The following table collects elastic constant C12 and density of states near the Fermi level for 9 crystals of space group P-4m2. These are calculated values, obtained with PBE using VASP. The column with the mean atomic mass is not calculated. Its values follow from the formula of each crystal.

```
crystal,C12 (GPa),DOS within 0.2 eV of the Fermi level (states/eV per atom),mean atomic mass (u)
NbGe2Sn,48.18,0.77,89
MoSiC2,105.00,0.70,37
TaSiC2,89.15,0.53,58
Hg2PbP2,35.94,0.47,134
Cu2SeO,57.20,0.44,56
Mg2PbP2,41.79,0.43,64
In2SbAs,18.83,0.42,107
GeSn3,18.89,0.09,107
SiGe2Sn,23.13,0.03,73
```

The elastic constant C12 and the mean atomic mass tend to move in opposite directions: where the elastic constant C12 is higher, the mean atomic mass is mostly lower. We should not read too much into this tendency. For Hg2PbP2 the elastic constant C12 is 35.94 GPa and for In2SbAs it is 18.83 GPa, so Hg2PbP2 has the higher elastic constant C12. Its mean atomic mass, however, is higher, at 134 u against 107 u. Among the crystals in the table, MoSiC2 has the highest elastic constant C12 (105.00 GPa), and In2SbAs has the lowest elastic constant C12 (18.83 GPa).